Below are 6 films that contain oxygen with their electron affinity, ionisation energy and band gap. Each value was computed in VASP at the HSE06+D3(BJ) level. The input structures had been relaxed with r2SCAN first.

\begin{tabular}{lrrrrr}
\hline
crystal & crystal structure & film & electron affinity (eV) & ionisation energy (eV) & band gap (eV) \\
\hline
MgO(110) & zinc blende & 6.5 Å & 2.3 & 6.7 & 4.389 \\
ZnPbO2(010) & P2\_1/m & 5.5 Å & 2.2 & 5.8 & 3.649 \\
InGaZnO4(11-20) & R3m & 8.3 Å & 4.2 & 7.1 & 2.973 \\
MgZnO2(10-10) & R-3m & 3.5 Å & 3.5 & 6.4 & 2.918 \\
ZnCdO2(11-20) & P3m1 & 10.1 Å & 4.6 & 6.6 & 2.019 \\
CdO(110) & zinc blende & 7.2 Å & 4.8 & 6.5 & 1.741 \\
\hline
\end{tabular}

The band gap is largest for MgO(110) and smallest for CdO(110). The two values are 4.389 eV and 1.741 eV. In most cases, where the electron affinity is larger, the band gap is smaller. Not all pairs follow the trend. MgO(110) has a larger electron affinity than ZnPbO2(010) (2.3 eV vs. 2.2 eV). Its band gap is larger, though: 4.389 eV vs. 3.649 eV.